Below are the densities of states near the Fermi level of 11 crystals that contain nitrogen, as calculated using PBEsol in ABINIT. Mean atomic mass is included for reference. It is set by the formula and is not a calculated quantity.

| crystal | DOS within 0.2 eV of the Fermi level (states/eV per atom) | mean atomic mass (u) |
|---|---|---|
| AlPN2 (P-4m2) | 0.22 | 21.49 |
| TiAl3N4 (P-43m) | 0.46 | 23.11 |
| TiAlN2 (I-42d) | 0.58 | 25.72 |
| CrN (WC type) | 0.66 | 33.00 |
| Ga2PN (R3m) | 0.08 | 46.11 |
| Hf2TiVN4 (P4mm) | 0.49 | 63.98 |
| HfVN2 (P-6m2) | 0.60 | 64.36 |
| GaBiN2 (R-3m) | 0.08 | 76.68 |
| InBi2N3 (Immm) | 0.10 | 95.80 |
| WN (P6_3/mmc) | 0.31 | 98.92 |
| In4Sb3N (P-43m) | 0.44 | 104.82 |

For this set of crystals, knowing the density of states near the Fermi level gives little guide to the mean atomic mass. Splitting the table, the 3 crystals that contain titanium give a mean density of states near the Fermi level of 0.51 states/eV per atom and the others 0.31 states/eV per atom.